### Calculated surface energy and work function of films that contain arsenic

The following table covers 11 films that contain arsenic. The surface energy and work function given there were calculated in SIESTA with PBEsol.

```json
[
  {"crystal": "In2BAsP2(100)", "crystal structure": "I-4m2", "film": "5.7 Å", "surface energy (J/m²)": 0.6, "work function (eV)": 4.75},
  {"crystal": "Mo2As2O(0001)", "crystal structure": "R-3m", "film": "12.6 Å", "surface energy (J/m²)": 0.8, "work function (eV)": 4.64},
  {"crystal": "Ta3As2P(010)", "crystal structure": "Imm2", "film": "5.1 Å", "surface energy (J/m²)": 3.0, "work function (eV)": 4.48},
  {"crystal": "BaRh2As2(101)", "crystal structure": "I4/mmm", "film": "11.5 Å", "surface energy (J/m²)": 1.0, "work function (eV)": 3.89},
  {"crystal": "BaCu4As2(10-10)", "crystal structure": "R-3m", "film": "6.0 Å", "surface energy (J/m²)": 1.1, "work function (eV)": 3.16},
  {"crystal": "NbAs(110)", "crystal structure": "I4_1md", "film": "8.5 Å", "surface energy (J/m²)": 2.1, "work function (eV)": 3.91},
  {"crystal": "RuAsN(100)", "crystal structure": "Pmn2_1", "film": "5.7 Å", "surface energy (J/m²)": 1.6, "work function (eV)": 4.72},
  {"crystal": "BaNi2As2(001)", "crystal structure": "C2/m", "film": "7.8 Å", "surface energy (J/m²)": 0.9, "work function (eV)": 4.01},
  {"crystal": "NbMnAs2(11-20)", "crystal structure": "P-3m1", "film": "5.1 Å", "surface energy (J/m²)": 1.6, "work function (eV)": 4.45},
  {"crystal": "Li2AlGa2As(11-20)", "crystal structure": "P3m1", "film": "8.5 Å", "surface energy (J/m²)": 0.8, "work function (eV)": 3.68},
  {"crystal": "CaCoAgAs2(100)", "crystal structure": "I-4m2", "film": "6.2 Å", "surface energy (J/m²)": 0.9, "work function (eV)": 3.89}
]
```

I see no clear relation between the surface energy and the work function in this table. In the table, In2BAsP2(100) has the largest work function and BaCu4As2(10-10) the smallest work function, with values of 4.75 eV and 3.16 eV respectively.